Maximum gap near the Fermi level, change in volume per atom and distance to the site's neighbours for a set of point defects in crystals that contain phosphorus

The following table contains calculated values of the maximum gap near the Fermi level, change in volume per atom and distance to the site's neighbours for 9 point defects in crystals that contain phosphorus. The calculations were carried out in VASP with r2SCAN.

```
crystal    crystal structure                      defect  max. gap near the Fermi level (eV)  change in volume (%)  mean distance to neighbours (Å)
Na3P                P6_3/mmc  Te-doped, cell of 24 atoms                               0.745                  6.25                            3.240
GaP              zinc blende                      25% Na                               1.038                  3.95                            2.761
Al2GaAs2P                 Cm                      25% Te                               1.599                  3.04                            2.698
Al5InP6                 C222  Te-doped, cell of 24 atoms                               1.713                  2.52                            2.713
CdGeP2                 I-42d                      25% In                               0.824                  1.87                            2.567
Al2AsP                 P-4m2  Te-doped, cell of 32 atoms                               1.598                  1.19                            2.687
CaLiP                  P-62m  Mg-doped, cell of 27 atoms                               1.811                  0.52                            3.018
AlGa2P3                 Imm2                     16.7% S                               1.884                  0.34                            2.438
AlIn2P3                 P3m1  Mg-doped, cell of 24 atoms                               1.710                 −0.60                            2.495
```

A larger change in volume per atom tends to go with a smaller maximum gap near the Fermi level in this table. Al2GaAs2P with 25% Te and CdGeP2 with 25% In run against this tendency. Although Al2GaAs2P with 25% Te has the larger change in volume per atom (3.04 %, compared with 1.87 % for CdGeP2 with 25% In), its maximum gap near the Fermi level of 1.599 eV is larger than the 0.824 eV of CdGeP2 with 25% In. The mean maximum gap near the Fermi level is 1.701 eV among the 5 crystals that contain aluminium and 1.105 eV among those that do not.